Crystals with the rutile structure that contain hydrogen: lattice parameter c and band gap

Using VASP 6.6.1 at the PBEsol level, the lattice parameter c and band gap were obtained for 8 crystals with the rutile structure that contain hydrogen. They are listed below.

| crystal | c (Å) | band gap (eV) |
|---|---|---|
| MgH2 | 3.00 | 3.48 |
| BeH2 | 2.30 | 3.28 |
| CaH2 | 3.65 | 2.55 |
| HgH2 | 3.35 | 1.55 |
| TiH2 | 3.14 | 0.00 |
| EuH2 | 3.90 | 0.00 |
| LaH2 | 4.12 | 0.00 |
| PbH2 | 3.77 | 0.00 |

The band gap tends to fall as the lattice parameter c rises. CaH2 and TiH2 go against this: CaH2 has the larger lattice parameter c (3.65 Å against 3.14 Å), yet its band gap is larger (2.55 eV against 0.00 eV). No monotonic trend in the band gap appears down the group in BeH2 3.28 eV, MgH2 3.48 eV, CaH2 2.55 eV. Band gaps calculated with PBEsol are usually smaller than measured ones.